Crystals that contain yttrium: calculated minimum direct gaps

For 7 crystals that contain yttrium, the table gives the minimum direct gaps as we calculate them with r2SCAN+rVV10, using VASP. We relax the crystal structures with PBE before these calculations. Unlike the other columns, the mean atomic mass follows directly from the formula.

| crystal | structure | minimum direct gap (eV) | mean atomic mass (u) |
|---|---|---|---|
| LuYTa2O8 | C2 | 4.662 | 62.8 |
| LaYTa2O8 | C2 | 4.639 | 59.8 |
| LaYTa2O8 | P2 | 4.616 | 59.8 |
| YAlO3 | I4/mcm | 4.218 | 32.8 |
| YTaSi2O8 | I-4m2 | 3.903 | 37.8 |
| Y2GaN3 | P3m1 | 1.194 | 48.3 |
| YScN2 | C2/m | 1.060 | 40.5 |

LuYTa2O8 has the largest minimum direct gap in the table, 4.662 eV, and YScN2 has the smallest minimum direct gap, 1.060 eV. Sorting the rows by minimum direct gap shows that the mean atomic mass mostly grows along with it, so a larger minimum direct gap tends to mean a higher mean atomic mass. YAlO3 and Y2GaN3 go against this tendency. The minimum direct gap of YAlO3 is larger (4.218 eV against 1.194 eV), yet its mean atomic mass is lower (32.8 u against 48.3 u).